### Films that contain calcium: density of states near the Fermi level and mean nearest-neighbour distance

Calculations with Quantum ESPRESSO at the PBEsol level furnish the density of states near the Fermi level and mean nearest-neighbour distance of the 14 films that contain calcium collected in the following table.

| crystal | crystal structure | film | DOS within 0.2 eV of the Fermi level (states/eV per atom) | mean nearest-neighbour distance (Å) |
|---|---|---|---|---|
| CaHfZnIr(110) | F-43m | 4.7 Å | 1.123 | 2.66 |
| Ca3Hg2(100) | P4/mbm | 4.2 Å | 0.850 | 3.06 |
| CaPd2Ge2(100) | I4/mmm | 8.5 Å | 0.539 | 2.57 |
| Ca3Au(100) | Pnma | 11.7 Å | 0.824 | 2.98 |
| CaMnSi(100) | P4/nmm | 3.9 Å | 0.903 | 2.53 |
| CaLi2(100) | I4/mmm | 9.5 Å | 0.828 | 3.17 |
| CaSi(001) | Cmcm | 7.7 Å | 0.498 | 2.72 |
| CaGeBP(100) | – | 8 Å, Ge at the surface | 0.271 | 2.19 |
| Ba2Ca5(100) | C2/m | 6.6 Å | 1.712 | 3.78 |
| Sr4Ca6N5(11-20) | – | 9 Å, Sr at the surface | 0.378 | 2.31 |
| BaCaSi2(001) | – | 8 Å, Ba at the surface | 0.520 | 2.73 |
| Ca2CuCl2O2(100) | I4/mmm | 3.8 Å | 0.205 | 2.25 |
| CaSi2(11-20) | R-3m | 7.7 Å | 0.308 | 2.51 |
| Ba2Ca3Si5(100) | – | 11 Å, Ba at the surface | 0.714 | 2.73 |

On the whole, crystals with a larger mean nearest-neighbour distance also have a higher density of states near the Fermi level, though the tendency is not without exceptions. Compare BaCaSi2(001) with CaMnSi(100): the mean nearest-neighbour distance is larger for BaCaSi2(001) (2.73 Å, against 2.53 Å), whereas the density of states near the Fermi level is lower (0.520 states/eV per atom, against 0.903 states/eV per atom). The tendency is also broken by Ca3Au(100) and CaHfZnIr(110). Of the two, Ca3Au(100) has the larger mean nearest-neighbour distance, 2.98 Å as against 2.66 Å, while its density of states near the Fermi level (0.824 states/eV per atom) is nonetheless lower than that of CaHfZnIr(110) (1.123 states/eV per atom). The mean nearest-neighbour distance is largest for Ba2Ca5(100), with 3.78 Å, and smallest for CaGeBP(100), with 2.19 Å.